## Density and Fermi velocity of crystals of four elements

We calculated the density and Fermi velocity of 8 crystals of four elements with PBE. The runs were done in VASP. The table shows the results. Expect slightly large volumes from PBE. The densities will be slightly low.

```
crystal           density (g/cm³)  mean Fermi velocity (×10⁵ m/s)
AlSbAsP (Pmm2)                3.9                           5.621
LiTiNiCu (P4mm)               5.4                           3.189
AlInBiAs (P3m1)               5.7                           3.317
TiAlAgRu (I-4m2)              7.7                           3.325
ZnCoNiSn (P4mm)               9.0                           4.524
LuHfNbAl (Pmm2)               9.4                           2.556
CoPtAsI (P3m1)                9.7                           2.518
AlCoNiPt (Pmmm)              11.1                           2.244
```

The Fermi velocity is highest for AlSbAsP (5.621 ×10⁵ m/s) and lowest for AlCoNiPt (2.244 ×10⁵ m/s). The Fermi velocity and the density tend to move in opposite directions. A higher Fermi velocity mostly goes with a lower density. The tendency does not hold for ZnCoNiSn and LiTiNiCu. The Fermi velocity of ZnCoNiSn is higher (4.524 ×10⁵ m/s, against 3.189 ×10⁵ m/s for LiTiNiCu). Its density is higher (9.0 g/cm³, against 5.4 g/cm³).